How crystals that contain aluminium compare in formation energy and mean nearest-neighbour distance

Using MACE-MPA-0 as implemented in MACE 0.3.16, we computed the formation energy and mean nearest-neighbour distance of 19 crystals that contain aluminium, and the table shows them side by side. No calculation is behind the mean atomic mass. The formula of each crystal determines it.

| crystal | structure | formation energy (eV/atom) | mean nearest-neighbour distance (Å) | mean atomic mass (u) |
|---|---|---|---|---|
| NdAlAu | P6_3/mmc | -0.705 | 2.8687 | 122.7 |
| AlCu2Pt | I-4m2 | -0.490 | 2.6329 | 87.3 |
| La2Al4Ag3Pd3 | Amm2 | -0.619 | 2.7408 | 85.7 |
| CrAlMo | I4mm | -0.108 | 2.5693 | 58.3 |
| Al8Cu2PtRh | C222 | -0.480 | 2.5682 | 53.4 |
| YAlIn2N4 | Pmm2 | -0.486 | 2.2277 | 50.2 |
| La2AlGaO6 | P4/mbm | -3.142 | 2.0499 | 47.1 |
| Al2CoNi2 | I4/mmm | -0.493 | 2.4485 | 46.1 |
| AlB2As3 | P3m1 | 0.022 | 2.1628 | 45.6 |
| Al4Ag | R-3m | -0.018 | 2.8180 | 43.2 |
| Al3NiCu | P3m1 | -0.422 | 2.4399 | 40.6 |
| Y2AlRuO6 | P4/mmm | -2.572 | 2.0313 | 40.2 |
| ScAl3In2N6 | P31m | -0.912 | 1.9582 | 36.6 |
| LaScAl2O6 | I-42m | -3.336 | 1.9898 | 33.4 |
| Al5InAsN5 | P3m1 | -0.921 | 1.9441 | 32.9 |
| ZnAl2GeO6 | P-6m2 | -2.109 | 1.8694 | 28.8 |
| Sc4Al3N7 | R-3m | -1.586 | 2.1549 | 25.6 |
| BeAl | R-3m | 0.276 | 2.5207 | 18.0 |
| AlB4N5 | R3m | -1.031 | 1.5691 | 14.0 |

Sorting the table by mean nearest-neighbour distance reveals a broad trend: crystals with a larger mean nearest-neighbour distance mostly have a higher mean atomic mass too. BeAl and La2AlGaO6 do not fit the pattern. The mean nearest-neighbour distance of BeAl, 2.5207 Å, is larger than that of La2AlGaO6, 2.0499 Å, but its mean atomic mass is lower: 18.0 u versus 47.1 u. The mean nearest-neighbour distance of NdAlAu is 2.8687 Å, almost that of Al4Ag, 2.8180 Å. Their mean atomic masses, 122.7 u and 43.2 u, are clearly apart. No other crystal in the table reaches the mean nearest-neighbour distance of NdAlAu, 2.8687 Å, and none falls below that of AlB4N5, 1.5691 Å.

Not all of these crystals are known to be makeable. Calculations like these cannot settle that, and some of the crystals exist only on paper.